### Crystals of space group P4mm that contain bromine: band gap, density and lattice parameter a

Using PBE in GPAW 26.7.0, I worked out the band gap, density and lattice parameter a for 10 crystals of space group P4mm that contain bromine, and these calculated values make up the table below.

| crystal | band gap (eV) | density (g/cm³) | a (Å) |
|---|---|---|---|
| NaSr2CBr | 0.0 | 3.1 | 5.492 |
| Zr2Ge2PBr | 0.0 | 6.3 | 3.721 |
| Rb2Na2PBr | 0.2 | 2.7 | 5.083 |
| K2Na2PBr | 0.2 | 2.1 | 4.965 |
| Na2Tl2PBr | 0.3 | 5.2 | 4.942 |
| Cs2Na2PBr | 0.4 | 3.2 | 5.177 |
| NaBiBr2F2 | 1.5 | 5.9 | 4.102 |
| CsTlBrCl | 2.9 | 4.4 | 4.855 |
| Cs2Li2Br3Cl | 4.1 | 3.4 | 5.192 |
| Cs2BrCl | 4.4 | 4.0 | 4.293 |

If the table is split into the 3 crystals that contain chlorine and the remainder, the mean band gap is 3.8 eV for the first group and 0.4 eV for the second. I could not find a clear connection between the density and the band gap in these results.